Table entries give the effective electron mass, effective hole mass and band gap for 13 crystals that contain selenium. These values come from GLLB-SC calculations carried out in GPAW. The crystal structures had been relaxed with PBE+D3(BJ) before these calculations.

```
crystal,structure,electron mass (mₑ),hole mass (mₑ),band gap (eV)
Hf2TiSe3S3,P3m1,0.812,0.3,0.5
Hf2Se3S,P3m1,0.495,0.3,0.9
Zr2Se3S,P3m1,0.503,0.3,0.8
GaInSeS,P3m1,0.153,0.3,1.4
Zr3HfSe7S,P3m1,0.508,0.4,0.8
ZrSeS,P3m1,0.592,0.4,1.2
HfSnSe2S2,P3m1,0.515,0.4,1.3
MoTeSe,P-6m2,0.678,0.7,0.7
W2Mo2SeS7,Pm,0.648,0.8,1.2
Sn4SeS7,P3m1,0.420,0.9,2.1
WMo3Se5S3,P3m1,0.660,1.0,0.6
W2Mo2Te3Se5,P3m1,0.663,1.2,0.5
Mo4Te3Se2S3,Pm,0.546,1.5,1.0
```

A larger effective electron mass usually goes together with a smaller band gap in this table. The tendency does not hold for ZrSeS and Zr2Se3S: ZrSeS has the larger effective electron mass, 0.592 mₑ against 0.503 mₑ, but a larger band gap, 1.2 eV against 0.8 eV.